Table of densities of states near the Fermi level for crystals of space group P4/mmm

Below you find the densities of states near the Fermi level for 14 crystals of space group P4/mmm. The numbers are calculated values. We used LDA in Quantum ESPRESSO. The geometry of each crystal was relaxed earlier, using PBE. Mean atomic mass comes straight from the chemical formula, not from the calculations.

\begin{tabular}{lrr}
\hline
crystal & mean atomic mass (u) & DOS within 0.2 eV of the Fermi level (states/eV per atom) \\
\hline
HgPt5P & 172.42 & 0.46 \\
InPt5P & 160.17 & 0.20 \\
CoPt & 127.01 & 1.20 \\
Cd2CuAg & 99.06 & 0.28 \\
MgCdAg2 & 88.11 & 0.26 \\
HfNbPb2O6 & 78.18 & 0.38 \\
Zn2CuAg & 75.54 & 0.26 \\
TaMoC2 & 75.23 & 0.47 \\
HfWO4 & 71.05 & 0.77 \\
ZrNbPb2O6 & 69.45 & 0.37 \\
TiNbPb2O6 & 65.12 & 0.25 \\
Ba2HfCrO6 & 60.11 & 0.39 \\
Ba2HfVO6 & 60.01 & 0.30 \\
MnFeCo2 & 57.16 & 0.65 \\
\hline
\end{tabular}

In this table, the mean atomic mass and the density of states near the Fermi level show no clear relation. The highest density of states near the Fermi level belongs to CoPt (1.20 states/eV per atom). The lowest density of states near the Fermi level belongs to InPt5P (0.20 states/eV per atom).

Calculations like these do not tell us whether all of these crystals can be made. Some exist only on paper.